The densities of crystals of two elements, as calculated

For 16 crystals of two elements, the densities were calculated with PBEsol+D4, using VASP, and are collected in the following table. The mean atomic mass is not a result of the calculations but follows directly from the formula.

```
crystal     structure  density (g/cm³)  mean atomic mass (u)
Li2O     antifluorite             2.08                  9.96
CaCl2          rutile             2.25                 36.99
ScAl3      Cu3Au type             3.16                 31.48
LaP         rock salt             5.37                 84.94
CdSe         wurtzite             5.73                 95.69
ZnO          wurtzite             5.79                 40.69
AlFe        CsCl type             6.06                 41.41
MoSi2          P6_222             6.46                 50.71
InTe        rock salt             7.04                121.21
NbC         rock salt             7.99                 52.46
MnSb        NiAs type             8.07                 88.35
WS2               R3m             8.13                 82.65
PbTe        rock salt             8.53                167.40
HgTe            I-4m2            10.50                164.09
TaN             P-62m            14.52                 97.48
Ta4O           P4/mmm            16.32                147.96
```

Where the mean atomic mass is higher, the density is mostly higher too. Against this tendency, CdSe has a higher mean atomic mass than NbC (95.69 u against 52.46 u) and still a lower density (5.73 g/cm³ against 7.99 g/cm³).

For CdSe a volume per atom of 27.8 Å³ is found, compared with 10.9 Å³ for NbC. Density being the mean atomic mass over the volume per atom, this larger volume accounts for CdSe being less dense than NbC despite its heavier atoms. Of all crystals listed, Ta4O has the highest density, at 16.32 g/cm³, and Li2O the lowest, at 2.08 g/cm³. Although their mean atomic masses are nearly the same, 95.69 u for CdSe and 97.48 u for TaN, the two differ clearly in density: 5.73 g/cm³ for CdSe, 14.52 g/cm³ for TaN.